**Films that contain gallium: calculated band gap and mean nearest-neighbour distance**

Here I report calculated band gap and mean nearest-neighbour distance for 9 films that contain gallium. All values come from PBE calculations carried out in GPAW.

\begin{tabular}{lrrrr}
\hline
crystal & crystal structure & film & band gap (eV) & mean nearest-neighbour distance (Å) \\
\hline
GaSn(100) & I-4m2 & 16.6 Å & 0.000 & 2.9317 \\
Ga5Sb2As3(100) & C2 & 4.7 Å & 0.000 & 2.5915 \\
Li3GaIn(11-20) & R3m & 6.9 Å & 0.000 & 2.7545 \\
Ta3Ga2Si3Ge(001) & – & 13 Å, Ga at the surface & 0.000 & 2.6184 \\
Ga2InAs3(100) & I-4m2 & 10.4 Å & 0.679 & 2.5217 \\
GaAgSe2(110) & I-42d & 4.3 Å & 2.166 & 2.4261 \\
Al2Ga(001) & C2/m & 9.4 Å & 0.000 & 2.8434 \\
Ga3Sn(010) & Cm & 5.2 Å & 0.000 & 2.6164 \\
LiGaTe2(110) & I-42d & 4.5 Å & 2.133 & 2.5783 \\
\hline
\end{tabular}

At the upper end of the mean nearest-neighbour distance values lies GaSn(100) with 2.9317 Å. At the lower end lies GaAgSe2(110) with 2.4261 Å. Across the table, the mean nearest-neighbour distance and the band gap broadly move in opposite directions.

Compare LiGaTe2(110) and Ga2InAs3(100). The mean nearest-neighbour distance of LiGaTe2(110) is larger (2.5783 Å against 2.5217 Å), but its band gap is larger (2.133 eV against 0.679 eV), contrary to the tendency. A nearly identical mean nearest-neighbour distance (2.5915 Å for Ga5Sb2As3(100), 2.5783 Å for LiGaTe2(110)) does not imply a similar band gap: the values are 0.000 eV and 2.133 eV.